## The Debye temperature and mean nearest-neighbour distance of crystals that contain phosphorus

For 18 crystals that contain phosphorus I calculated the Debye temperature and mean nearest-neighbour distance with MACE-MPA-0+D3(BJ), using MACE, and the following table sets out the results.

| crystal | structure | elastic Debye temperature (K) | mean nearest-neighbour distance (Å) |
|---|---|---|---|
| NaCaIn3P4 | P-43m | 230.5 | 2.6371 |
| In6SbAs2P3 | Cm | 230.7 | 2.5907 |
| In3AsP2 | I-4m2 | 254.4 | 2.5792 |
| GaIn3As2P2 | P-4m2 | 256.9 | 2.5345 |
| Al6Sb5P | Cm | 285.8 | 2.5256 |
| Ga4SbAs2P | P3m1 | 295.3 | 2.4460 |
| Al3Ga2InAs5P | Cm | 324.3 | 2.4285 |
| Al4GaIn5P10 | Pm | 358.3 | 2.4149 |
| Al4As3P | Pmm2 | 389.5 | 2.4090 |
| Al4SbAsP2 | R3m | 377.0 | 2.4021 |
| AlGa2AsP2 | P3m1 | 385.9 | 2.3679 |
| GaP | wurtzite | 382.5 | 2.3614 |
| GaAlP2 | Pmn2_1 | 437.3 | 2.3592 |
| Ga3BP4 | R3m | 415.4 | 2.2086 |
| GaBSbP | P3m1 | 350.1 | 2.1562 |
| AlIn5P2N4 | Cm | 315.9 | 2.1467 |
| AlGaP2S8 | C2 | 312.4 | 2.0874 |
| Y2AsPO8 | I-4m2 | 511.7 | 1.7461 |

On the whole, crystals with a larger mean nearest-neighbour distance have a lower Debye temperature, though the rule is not strict. I would point to Al4As3P and AlGaP2S8 as a case that goes against this. Although Al4As3P has the larger mean nearest-neighbour distance (2.4090 Å, compared with 2.0874 Å), its Debye temperature (389.5 K) is higher than that of AlGaP2S8 (312.4 K). The mean Debye temperature is 281.6 K for the 7 crystals that contain indium and 376.6 K for all others.